# Numerical experiment: work function and density of states near the Fermi level of films that contain palladium

Recorded below are the work function and density of states near the Fermi level of 7 films that contain palladium. Every value was calculated with PBE using the unnamed plane-wave code.

| crystal | crystal structure | film | work function (eV) | DOS within 0.2 eV of the Fermi level (states/eV per atom) |
|---|---|---|---|---|
| Pd5Rh(10-10) | – | 14 Å, Rh at the surface | 5.12 | 2.152 |
| Pd2Rh(0001) | – | 14 Å, Pd at the surface | 5.08 | 2.139 |
| CoPdO2(10-10) | R-3m | 6.6 Å | 5.00 | 0.660 |
| PdTe2(10-10) | CdI2 type | 7.1 Å | 4.79 | 0.255 |
| AgPd5(10-10) | – | 14 Å, Ag at the surface | 4.74 | 1.861 |
| PdPtSiGe(010) | Pmc2_1 | 18.5 Å | 4.68 | 0.403 |
| LiAuPd(001) | – | 12 Å, Li at the surface | 2.71 | 0.328 |

Sorting the table by density of states near the Fermi level shows the work function increasing for the most part. PdPtSiGe(010) and PdTe2(10-10) do not fit the pattern. With 0.403 states/eV per atom, PdPtSiGe(010) has a higher density of states near the Fermi level than PdTe2(10-10) with 0.255 states/eV per atom, yet the work function of PdPtSiGe(010) (4.68 eV) is smaller than that of PdTe2(10-10) (4.79 eV). The work function ranges from 2.71 eV for LiAuPd(001) to 5.12 eV for Pd5Rh(10-10).